**Calculated defect formation energy and density of states near the Fermi level for point defects in crystals that contain tantalum**

We look at 6 point defects in crystals that contain tantalum in this table. The defect formation energy and density of states near the Fermi level were calculated with PBEsol, using ABINIT 10.8.3.

\begin{tabular}{lrrrr}
\hline
crystal & crystal structure & defect & defect formation energy (eV) & DOS within 0.4 eV of the Fermi level (states/eV per atom) \\
\hline
ScTaC2 & R-3m & Ta vacancy, cell of 27 atoms & 9.68 & 0.336 \\
TaNbAl6 & C2/m & Al vacancy (next to 8 Al, 1 Nb and 3 Ta), cell of 23 atoms & 2.81 & 0.380 \\
TaC & NiAs type & O interstitial, cell of 37 atoms & -0.16 & 0.394 \\
Ta3NbSi4C8 & I-4m2 & Si-on-Ta antisite (site 2 of 2), cell of 32 atoms & -0.90 & 0.473 \\
TaNb3O8 & Cmmm & Nb vacancy (site 1 of 2), cell of 23 atoms & 1.62 & 0.211 \\
TiTaB4 & P6/mmm & Ta vacancy, cell of 23 atoms & 2.88 & 0.161 \\
\hline
\end{tabular}

The highest defect formation energy belongs to the Ta vacancy in ScTaC2 (9.68 eV). The lowest defect formation energy belongs to the Si-on-Ta antisite in Ta3NbSi4C8 (−0.90 eV). The density of states near the Fermi level and the defect formation energy mostly move in opposite directions here. Where the density of states near the Fermi level is higher, the defect formation energy is usually lower. Take the Ta vacancy in ScTaC2 and the Nb vacancy in TaNb3O8. The density of states near the Fermi level of the Ta vacancy in ScTaC2 is higher, 0.336 states/eV per atom against 0.211 states/eV per atom. But its defect formation energy is higher, 9.68 eV against 1.62 eV.